# Maximum shift of a host atom, density of states near the Fermi level and outward shift of the neighbours in point defects in crystals that contain gold

The table holds the maximum shift of a host atom, density of states near the Fermi level and outward shift of the neighbours of 15 point defects in crystals that contain gold. All values are my own calculations with r2SCAN, run in VASP 6.6.1.

```
crystal,crystal structure,defect,max. shift of a host atom (Å),DOS within 0.4 eV of the Fermi level (states/eV per atom),mean outward shift of neighbours (Å)
BeAu,P2_13,"Be-on-Au antisite, cell of 32 atoms",0.17,0.195,0.029
ZnAu,CsCl type,"Au vacancy, cell of 31 atoms",0.08,0.233,-0.078
Li2AuGe,F-43m,"Li-on-Au antisite, cell of 32 atoms",0.04,0.248,-0.008
AgAu3,Cu3Au type,"Au-on-Ag antisite, cell of 32 atoms",0.01,0.272,0.006
MgAu,CsCl type,"Mg-on-Au antisite, cell of 32 atoms",0.15,0.273,0.110
InAg9AuSn,P4mm,"Au-on-Ag antisite (next to 8 Ag, 2 Au and 2 Sn), cell of 24 atoms",0.04,0.280,0.000
Au5Sn,R32,"Sn vacancy, cell of 23 atoms",0.10,0.294,-0.077
Mg2Au3,P-3m1,"Mg vacancy, cell of 29 atoms",0.43,0.296,-0.054
SrAuSi3,I4mm,"Sr vacancy, cell of 24 atoms",0.09,0.309,-0.033
Ga2InAu2,P6_3/mmc,"Ga-on-In antisite, cell of 30 atoms",0.10,0.312,-0.100
Mg5Au,R32,"Au-on-Mg antisite (next to 3 Au and 9 Mg), cell of 24 atoms",0.28,0.322,-0.038
Al2Au,antifluorite,"Al vacancy, cell of 23 atoms",0.05,0.334,0.048
In2Au2BiSb,P-4m2,"In vacancy (site 2 of 2), cell of 23 atoms",0.20,0.408,0.056
Au3Pt,Cu3Au type,"Au vacancy, cell of 31 atoms",0.10,0.446,-0.056
HfAu2,I4/mmm,"Au vacancy, cell of 26 atoms",0.16,0.456,-0.049
```

There is no clear tendency linking the density of states near the Fermi level to the outward shift of the neighbours among these crystals. The outward shift of the neighbours ranges from −0.100 Å for the Ga-on-In antisite in Ga2InAu2 to 0.110 Å for the Mg-on-Au antisite in MgAu.